**Density, formation energy and minimum optical phonon frequency computed for crystals that contain strontium**

Below are the density, formation energy and minimum optical phonon frequency of 8 crystals that contain strontium. The calculations used PBE+D3(BJ) as implemented in CP2K. Mean atomic masses need no calculation of the kind above. They are read off the chemical formula.

| crystal | density (g/cm³) | mean atomic mass (u) | formation energy (eV/atom) | min. optical phonon at Γ (cm⁻¹) |
|---|---|---|---|---|
| SrSnSe3 (P6_3/mmc) | 5.24 | 89 | −0.8056 | −77.56 |
| SrCaGe2O6 (P4/mmm) | 5.50 | 37 | −2.2266 | 95.72 |
| SrSeS (Cc) | 4.08 | 66 | −1.4648 | 64.54 |
| Sr4GeBr4 (P-43m) | 3.37 | 83 | −1.5300 | 35.50 |
| SrGe2PbO6 (P4/mmm) | 7.62 | 54 | −1.7891 | 56.50 |
| SrSi2 (P6/mmm) | 3.65 | 48 | −0.3079 | −87.73 |
| RbSrIBr2 (P4/mmm) | 3.42 | 92 | −2.0537 | −36.64 |
| SrSnTe3 (P6_3/mmc) | 5.81 | 118 | −0.5038 | −59.53 |

SrCaGe2O6 has the highest minimum optical phonon frequency in the table, 95.72 cm⁻¹, and SrSi2 has the lowest minimum optical phonon frequency, −87.73 cm⁻¹. The minimum optical phonon frequency and the formation energy tend to move in opposite directions: a higher minimum optical phonon frequency usually comes with a lower formation energy. The tendency does not hold for SrSeS and RbSrIBr2. Although SrSeS has a higher minimum optical phonon frequency (64.54 cm⁻¹ against −36.64 cm⁻¹), its formation energy of −1.4648 eV/atom is higher than the −2.0537 eV/atom of RbSrIBr2. Averaged over the 3 crystals that contain germanium, the minimum optical phonon frequency is 62.57 cm⁻¹. For the rest it is −39.38 cm⁻¹. The table lists imaginary phonon frequencies as negative numbers. Where one appears, the structure is not stable in this form.